# Summary of maximum gap near the Fermi level and change in volume per atom for point defects in crystals that contain magnesium

Calculated values of maximum gap near the Fermi level and change in volume per atom are given below for 11 point defects in crystals that contain magnesium. All were obtained with PBE in VASP 6.6.1.

| crystal | crystal structure | defect | max. gap near the Fermi level (eV) | change in volume (%) |
|---|---|---|---|---|
| Mg5Zn3O8 | C2/m | Ga-doped, cell of 32 atoms | 2.063 | 1.62 |
| MgF2 | P4_2/mnm | O-doped, +1.5% biaxial strain in the (001) plane, cell of 24 atoms | 4.528 | 0.33 |
| MgCdSe2 | P3m1 | Zn-doped, cell of 36 atoms | 1.323 | -1.31 |
| MgCd2Se3 | P3m1 | I-doped, cell of 24 atoms | 0.903 | 4.09 |
| Mg2PCl | R3m | Se-doped, cell of 28 atoms | 0.556 | 0.65 |
| MgZnO2 | P-4m2 | 25% In, +2% biaxial strain in the (001) plane | 1.114 | 5.03 |
| ScAlMgO4 | R3m | Ge-doped, +0.5% biaxial strain in the (0001) plane, cell of 28 atoms | 2.510 | 1.41 |
| MgZnW2O8 | P2 | Nb-doped, cell of 24 atoms | 3.029 | 0.83 |
| Mg3ZnO4 | P3m1 | In-doped, cell of 32 atoms | 1.770 | 2.78 |
| MgTe | wurtzite | Al-doped, cell of 36 atoms | 1.829 | 0.20 |
| MgZnCdS3 | P3m1 | Hg-doped, cell of 36 atoms | 1.431 | 0.17 |

For MgZnO2 with 25% In, a change in volume per atom of 5.03 % is obtained, the largest in the table. The smallest, -1.31 %, is obtained for Zn-doped MgCdSe2. No clear relation between the change in volume per atom and the maximum gap near the Fermi level is found in this table.